Point defects in crystals that contain iodine and their maximum atomic spin moment and maximum gap near the Fermi level

Calculations with HSE06 in VASP provide the maximum atomic spin moment and maximum gap near the Fermi level of 9 point defects in crystals that contain iodine, which are given in the table below. The geometries entering these calculations come from an earlier relaxation with PBE.

\begin{tabular}{lrrrr}
\hline
crystal & crystal structure & defect & max. spin moment of an atom (μB) & max. gap near the Fermi level (eV) \\
\hline
CsI & CsCl type & Cs interstitial, cell of 33 atoms & 0.017 & 4.27 \\
Li4PbSe2I2 & P4/mmm & 25\% S & 0.134 & 1.08 \\
BiSeI & Pnma & Pb-doped, cell of 24 atoms & 0.155 & 1.76 \\
K4I3Cl & Pm-3m & Cl vacancy, cell of 31 atoms & 0.004 & 4.25 \\
Li2ICl & R-3m & I vacancy, cell of 27 atoms & 0.018 & 2.37 \\
RbI & rock salt & I vacancy, cell of 31 atoms & 0.007 & 3.75 \\
Sr2H3I & P-3m1 & H vacancy (12-fold site), cell of 23 atoms & 0.026 & 2.11 \\
TlI & I4/mmm & Cd-doped, +1\% biaxial strain in the (001) plane, cell of 32 atoms & 0.353 & 0.99 \\
Rb2PtI6 & Fm-3m & O interstitial, cell of 37 atoms & 1.324 & 0.31 \\
\hline
\end{tabular}

The Cs interstitial in CsI shows the largest maximum gap near the Fermi level in the table (4.27 eV), while the smallest belongs to the O interstitial in Rb2PtI6 (0.31 eV). On the whole, the crystals with the larger maximum gap near the Fermi level are those with the smaller maximum atomic spin moment. Compare the Cs interstitial in CsI with the Cl vacancy in K4I3Cl. The maximum gap near the Fermi level is larger for the Cs interstitial in CsI (4.27 eV, against 4.25 eV), while the maximum atomic spin moment of the Cs interstitial in CsI is larger (0.017 μB, against 0.004 μB).